For 13 crystals of space group Cm, effective electron mass and static permittivity were calculated with PBEsol in the unnamed code. The table sums up what came out.

| crystal | electron mass (mₑ) | static relative permittivity |
|---|---|---|
| Y2ScBN4 | 1.10 | 15.28 |
| Sc2NbSbO8 | 0.97 | 20.94 |
| LuY3O6 | 0.79 | 19.95 |
| Ba2CuAgO3 | 0.78 | 11.95 |
| Sc2AlInN4 | 0.52 | 41.20 |
| CuAg2SeC3S2N3 | 0.51 | 5.90 |
| CuAg2Se2C3SN3 | 0.50 | 6.22 |
| NbIn2SbO8 | 0.37 | 30.55 |
| Sc3AlGaN5 | 0.35 | 52.45 |
| Al5BP6 | 0.33 | 10.98 |
| Mg4TeS3 | 0.25 | 7.44 |
| Mg4Te3S | 0.23 | 8.14 |
| Sc2GaIn2N5 | 0.20 | 57.81 |

We could not find any clear link between static permittivity and effective electron mass in these results. Y2ScBN4 comes out on top for effective electron mass with 1.10 mₑ, while Sc2GaIn2N5 sits at the bottom with 0.20 mₑ. Averaged over the 4 crystals that contain oxygen, the effective electron mass is 0.73 mₑ. The others average 0.44 mₑ.